### Table: mean nearest-neighbour distance and lattice parameter b, crystals of space group Pnnm

Calculated mean nearest-neighbour distance and lattice parameter b for 9 crystals of space group Pnnm (RPBE, VASP 6.6.1).

```
crystal  mean nearest-neighbour distance (Å)  b (Å)
CuAuSn2                                 2.75   7.46
CuPdSn2                                 2.73   7.19
CoCuSn2                                 2.61   7.18
NiCuSn2                                 2.63   7.09
RuSb2                                   2.66   6.78
RuAs2                                   2.48   6.28
PtAs2                                   2.50   6.11
RuP2                                    2.29   5.94
CoAs2                                   2.37   5.94
```

Of all entries, CuAuSn2 shows the largest mean nearest-neighbour distance (2.75 Å) and RuP2 the smallest (2.29 Å). In crystals whose lattice parameter b is larger, the mean nearest-neighbour distance is mostly larger. The trend fails for CoCuSn2 and RuSb2. Although the lattice parameter b of CoCuSn2 is larger (7.18 Å, against 6.78 Å), its mean nearest-neighbour distance is smaller, at 2.61 Å against 2.66 Å.